The table lists formation energy, mean nearest-neighbour distance and density for 8 crystals of space group P2/m that contain tin, all computed with PBEsol in VASP 6.6.1.

| crystal | formation energy (eV/atom) | mean nearest-neighbour distance (Å) | density (g/cm³) |
|---|---|---|---|
| Mg4GeSnO8 | -2.366 | 1.983 | 4.7 |
| HfGeSn2O8 | -2.211 | 1.995 | 7.4 |
| Si2GeSnO8 | -2.209 | 1.824 | 5.6 |
| Cd4SiSnO8 | -1.560 | 2.038 | 7.3 |
| Sn6TeSe2S3 | -0.388 | 2.933 | 5.8 |
| Cu2AuPdSn4 | -0.221 | 2.661 | 9.5 |
| CoAu3Sn4 | -0.176 | 2.646 | 11.3 |
| Cu3Au5Sn8 | -0.165 | 2.684 | 10.6 |

Where the formation energy is higher, the mean nearest-neighbour distance is mostly larger as well. An exception: CoAu3Sn4 has a higher formation energy than Sn6TeSe2S3 (-0.176 eV/atom, -0.388 eV/atom), and still its mean nearest-neighbour distance is smaller (2.646 Å, 2.933 Å). The mean nearest-neighbour distance ranges from 1.824 Å for Si2GeSnO8 to 2.933 Å for Sn6TeSe2S3.